Tantalum vacancies, calculated outward shift of the neighbours, maximum shift of a host atom and defect formation energy

The table lists outward shift of the neighbours, maximum shift of a host atom and defect formation energy for 10 tantalum vacancies. All values were calculated with PET-MAD-S 1.6 in UPET 0.3.1.

```
crystal	crystal structure	defect	mean outward shift of neighbours (Å)	max. shift of a host atom (Å)	defect formation energy (eV)
TaNbN2	Pmm2	Ta vacancy, cell of 31 atoms	0.11	0.14	2.4
Ta2Mo2CN3	P3m1	Ta vacancy (next to 6 N), cell of 31 atoms	0.10	0.14	3.1
ZrTaC2	P4/mmm	Ta vacancy, cell of 31 atoms	0.10	0.16	5.7
Ta5NbN6	P-6	Ta vacancy (site 2 of 4), cell of 35 atoms	0.09	0.11	3.5
TaWN2	P-6m2	Ta vacancy, cell of 35 atoms	0.07	0.09	-1.0
HfTa2C3	Immm	Ta vacancy, cell of 29 atoms	0.07	0.13	5.2
TaSi2C3	P3m1	Ta vacancy (site 1 of 2), cell of 47 atoms	0.04	0.15	3.4
Ta8C5	R-3m	Ta vacancy (3-fold site), cell of 25 atoms	0.01	0.09	4.0
TaNbP2	Cm	Ta vacancy (site 3 of 3), cell of 35 atoms	-0.04	0.07	3.0
TaRu3	Cu3Au type	Ta vacancy, cell of 31 atoms	-0.07	0.07	4.5
```

Of the crystals listed, 5 contain carbon. Their mean maximum shift of a host atom is 0.13 Å, against 0.10 Å for the others. Where the maximum shift of a host atom is larger, the outward shift of the neighbours is mostly larger too. Compare the Ta vacancy in TaSi2C3 with the Ta vacancy in Ta5NbN6. The maximum shift of a host atom is 0.15 Å for the Ta vacancy in TaSi2C3 and 0.11 Å for the Ta vacancy in Ta5NbN6. The outward shift of the neighbours is 0.04 Å for the Ta vacancy in TaSi2C3 and 0.09 Å for the Ta vacancy in Ta5NbN6, so the Ta vacancy in TaSi2C3 has the smaller outward shift of the neighbours despite its larger maximum shift of a host atom. Defect energies are given for neutral defects. Atoms are exchanged with the pure elements.